Crystals of space group C2/m: effective electron mass, minimum direct gap and formation energy

The table below lists effective electron mass, minimum direct gap and formation energy for 17 crystals of space group C2/m. All values were calculated at the PBEsol level with VASP.

| crystal | electron mass (mₑ) | minimum direct gap (eV) | formation energy (eV/atom) |
|---|---|---|---|
| Ba2LaSbO6 | 0.57 | 4.0 | -2.7206 |
| La4SiO8 | 0.63 | 2.7 | -3.1631 |
| Sc6GaInN8 | 0.27 | 0.5 | -1.5255 |
| In4GeO8 | 0.20 | 1.3 | -1.5875 |
| LiLa4GaO8 | 0.85 | 2.6 | -3.0904 |
| InSbOF5 | 0.38 | 1.0 | -2.1317 |
| Li5SbO5 | 0.54 | 3.4 | -1.9656 |
| Pb2TeO5 | 0.64 | 1.4 | -1.0731 |
| Sc6AlInN8 | 0.27 | 0.5 | -1.6551 |
| Zn2GePb2O8 | 0.17 | 0.5 | -1.1805 |
| MgHfO3 | 1.56 | 4.4 | -3.2411 |
| SnCO4 | 0.50 | 1.4 | -1.1291 |
| Hf2Al2O7 | 0.50 | 3.4 | -3.1655 |
| NbGaO4 | 1.72 | 3.8 | -2.4468 |
| Hf2N2O | 1.35 | 2.2 | -2.3400 |
| Zn2SbAsO7 | 0.26 | 1.7 | -1.3638 |
| YTaO4 | 1.07 | 4.3 | -3.2871 |

The 4 crystals that contain indium have a mean minimum direct gap of 0.8 eV. For the others the mean is 2.8 eV. There is a tendency for the minimum direct gap to be smaller in crystals whose formation energy is higher, with some exceptions. Pb2TeO5 and Sc6AlInN8 do not follow this tendency. Pb2TeO5 has the higher formation energy (-1.0731 eV/atom against -1.6551 eV/atom), but its minimum direct gap (1.4 eV) is larger than that of Sc6AlInN8 (0.5 eV). A further exception is Zn2SbAsO7. Its formation energy is higher than that of InSbOF5 (-1.3638 eV/atom against -2.1317 eV/atom), yet its minimum direct gap is larger (1.7 eV against 1.0 eV).